For 6 crystals of the WC type, the lattice parameter a, Fermi velocity and density of states near the Fermi level were calculated at the r2SCAN+D3(BJ) level in GPAW 26.7.0. The results are tabulated below.

| crystal | a (Å) | mean Fermi velocity (×10⁵ m/s) | DOS within 0.2 eV of the Fermi level (states/eV per atom) |
|---|---|---|---|
| SiC | 2.84 | 11.449 | 0.262 |
| AlP | 3.54 | 12.381 | 0.273 |
| AlAg | 2.92 | 10.007 | 0.216 |
| BN | 2.46 | 9.200 | 0.200 |
| GeC | 3.03 | 10.563 | 0.342 |
| ZnCd | 2.93 | 12.739 | 0.246 |

- In most cases, the crystals with the higher density of states near the Fermi level also showed the larger lattice parameter a.
- SiC and AlAg went against this trend. SiC had the higher density of states near the Fermi level of the two (0.262 states/eV per atom against 0.216 states/eV per atom), yet its lattice parameter a was smaller: 2.84 Å against 2.92 Å.
- The highest density of states near the Fermi level in the table belonged to GeC, at 0.342 states/eV per atom, and the lowest to BN, at 0.200 states/eV per atom.